## Results for crystals that contain aluminium: density, volume per atom and formation energy

Calculated values of density, volume per atom and formation energy are given below for 20 crystals that contain aluminium. All were obtained with LDA in VASP.

<table>
<tr><th>crystal</th><th>structure</th><th>density (g/cm³)</th><th>volume per atom (Å³)</th><th>formation energy (eV/atom)</th></tr>
<tr><td>AlIn5Sb6</td><td>Pm</td><td>5.604</td><td>32.882</td><td>-0.0848</td></tr>
<tr><td>AlGaSbAs</td><td>P3m1</td><td>4.846</td><td>25.131</td><td>-0.2380</td></tr>
<tr><td>Al2SbP</td><td>P-4m2</td><td>3.553</td><td>24.149</td><td>-0.3021</td></tr>
<tr><td>Al3InSb3N</td><td>R3m</td><td>5.023</td><td>23.763</td><td>-0.1495</td></tr>
<tr><td>Al3Ga5As5P3</td><td>P3m1</td><td>4.367</td><td>21.322</td><td>-0.3986</td></tr>
<tr><td>AlAu2Sn</td><td>P-6m2</td><td>11.270</td><td>19.877</td><td>-0.2814</td></tr>
<tr><td>Al2SbP</td><td>R-3m</td><td>4.501</td><td>19.063</td><td>-0.1848</td></tr>
<tr><td>YAlPt</td><td>P-62m</td><td>9.141</td><td>18.830</td><td>-1.1607</td></tr>
<tr><td>Sc8Al4Cu3Ag</td><td>Pm-3m</td><td>4.471</td><td>17.783</td><td>-0.3474</td></tr>
<tr><td>ZrTaAl2</td><td>P4/mmm</td><td>7.910</td><td>17.116</td><td>-0.3260</td></tr>
<tr><td>Zr3HfAl2C2</td><td>P3m1</td><td>6.652</td><td>16.544</td><td>-0.7177</td></tr>
<tr><td>NbAl6Mo</td><td>C2/m</td><td>4.867</td><td>14.960</td><td>-0.3596</td></tr>
<tr><td>Al4GeC2</td><td>R3m</td><td>3.444</td><td>14.091</td><td>0.1352</td></tr>
<tr><td>Al5Ni2</td><td>R-3m</td><td>4.402</td><td>13.595</td><td>-0.2801</td></tr>
<tr><td>VAlOs2</td><td>Heusler</td><td>14.413</td><td>13.203</td><td>-0.4599</td></tr>
<tr><td>TiAl2Mo3C2</td><td>P3m1</td><td>6.668</td><td>12.879</td><td>-0.4048</td></tr>
<tr><td>Ca2TaAlO6</td><td>P4/mmm</td><td>5.659</td><td>11.271</td><td>-3.4176</td></tr>
<tr><td>Sc3AlInN5</td><td>R3m</td><td>5.405</td><td>10.652</td><td>-1.6455</td></tr>
<tr><td>AlBiO3</td><td>cubic perovskite</td><td>9.119</td><td>10.342</td><td>-2.4591</td></tr>
<tr><td>AlInO3</td><td>cubic perovskite</td><td>6.501</td><td>9.696</td><td>-2.2481</td></tr>
</table>

Values of the formation energy range from -3.4176 eV/atom for Ca2TaAlO6 to 0.1352 eV/atom for Al4GeC2. A larger volume per atom mostly goes with a higher formation energy. An exception is seen for Al3Ga5As5P3 and Al4GeC2: Al3Ga5As5P3 has the larger volume per atom of the two (21.322 Å³ against 14.091 Å³), yet its formation energy is lower (-0.3986 eV/atom against 0.1352 eV/atom). A mean formation energy of -2.7083 eV/atom is obtained for the 3 crystals that contain oxygen, compared with -0.4239 eV/atom for the rest. It is known that LDA usually gives slightly too small volumes and, as a result, slightly too high densities.